The table lists the band gap, density and volume per atom of 7 crystals of space group P-1, calculated with PBE+D3(BJ) in GPAW.

| crystal | band gap (eV) | density (g/cm³) | volume per atom (Å³) |
|---|---|---|---|
| SbPF10 | 4.160 | 3.363 | 14.1 |
| AsPF10 | 4.046 | 3.049 | 13.4 |
| ZrHfCl8 | 3.571 | 3.370 | 27.3 |
| BiPF10 | 1.977 | 3.997 | 14.9 |
| SbI3Cl2F6 | 1.565 | 3.733 | 25.5 |
| Sb4Te5Se | 0.000 | 6.538 | 30.6 |
| TiBr3 | 0.000 | 4.497 | 26.5 |

The volume per atom ranges from 13.4 Å³ for AsPF10 to 30.6 Å³ for Sb4Te5Se. Crystals with a higher density tend to have a larger volume per atom as well, though not without exception. An exception can be seen in BiPF10 and ZrHfCl8. With a density of 3.997 g/cm³ against 3.370 g/cm³, BiPF10 has the higher density, and still its volume per atom is smaller: 14.9 Å³ against 27.3 Å³ for ZrHfCl8. The density is the mean atomic mass divided by the volume per atom. With the mass in u and the volume in Å³, multiplying by 1.6605 gives the density in g/cm³. SbPF10 and ZrHfCl8 almost share a density (3.363 g/cm³, 3.370 g/cm³), while their volume per atom values, 14.1 Å³ and 27.3 Å³, lie clearly apart.